Below are 13 crystals that contain platinum. Their density of states near the Fermi level and mean nearest-neighbour distance come from calculations with r2SCAN-L, run in VASP 6.6.1. The mean atomic mass follows from the formula alone. No calculation of the crystal is needed for it.

```
crystal      structure  DOS within 0.2 eV of the Fermi level (states/eV per atom)  mean nearest-neighbour distance (Å)  mean atomic mass (u)
Al4Ni3Pt          Cmmm                                                       0.38                                 2.51                 59.89
Cu3Pt           I4/mmm                                                       0.34                                 2.61                 96.43
Pt3Rh       Cu3Au type                                                       1.87                                 2.79                172.04
NbPt              R-3m                                                       0.80                                 2.86                143.99
Ni2Pt2SiGe        P4mm                                                       0.14                                 2.36                101.38
PtW3             Pm-3n                                                       0.93                                 2.59                186.65
Al3NiCuPt         P4mm                                                       0.30                                 2.55                 66.38
PtSi              Pnma                                                       0.25                                 2.43                111.58
TiPt              Pmma                                                       0.99                                 2.75                121.47
TiCu4Pt          F-43m                                                       0.42                                 2.53                 82.86
CuPt3             Cmmm                                                       0.88                                 2.74                162.20
PtGe2             Pnnm                                                       0.38                                 2.53                113.45
TiPt              R-3m                                                       1.35                                 2.76                121.47
```

Pt3Rh has the highest density of states near the Fermi level in the table, 1.87 states/eV per atom. At the other end, Ni2Pt2SiGe has the lowest density of states near the Fermi level, 0.14 states/eV per atom. Sorting the rows by mean nearest-neighbour distance reveals a pattern. Crystals whose mean nearest-neighbour distance is larger tend to have a density of states near the Fermi level that is higher, though not in every case. Not every pair fits. Compare Cu3Pt (mean nearest-neighbour distance 2.61 Å, density of states near the Fermi level 0.34 states/eV per atom) with TiCu4Pt (mean nearest-neighbour distance 2.53 Å, density of states near the Fermi level 0.42 states/eV per atom). The mean nearest-neighbour distance is larger for Cu3Pt, and yet the density of states near the Fermi level is lower.